**Exercise on crystals that contain nickel: Poisson's ratio and bulk modulus**

Using LAMMPS 22 Jul 2025 at the EAM level, we computed the Poisson's ratio and bulk modulus of 11 crystals that contain nickel. The table collects these results. The mean atomic mass in the table is not a result of the calculations. It follows from the formula alone.

```
crystal              mean atomic mass (u)  Poisson's ratio  bulk modulus (GPa)
Ni2PdPt (Pmmm)                     104.72            0.370                 197
FeNi2Pt (Pm)                        92.08            0.366                 193
FeNi2Pt (Imma)                      92.08            0.357                 189
CoNiPd2 (Pmm2)                      82.62            0.368                 174
FeCo3Ni (Cm)                        58.27            0.344                 166
FeCo2Ni (R-3m)                      58.10            0.344                 164
Co3Ni3Cu2 (Pmm2)                    60.00            0.308                 163
Ni3Pd (Cmmm)                        70.62            0.325                 156
Co3NiCu2 (Cm)                       60.43            0.313                 153
Ti4CoNiCu2 (P2_1/m)                 54.52            0.359                 115
Al2Co3Ni2Cu3 (Pm)                   53.88            0.312                  97
```

Compare the Poisson's ratio with the bulk modulus: where one is higher, the other is usually higher too. Ti4CoNiCu2 and Co3Ni3Cu2 go against this. The Poisson's ratio is higher for Ti4CoNiCu2 (0.359) than for Co3Ni3Cu2 (0.308), whereas the bulk modulus of Ti4CoNiCu2, 115 GPa, is lower than that of Co3Ni3Cu2, 163 GPa. Of the crystals in the table, Ni2PdPt has the highest Poisson's ratio, 0.370, and Co3Ni3Cu2 has the lowest, 0.308.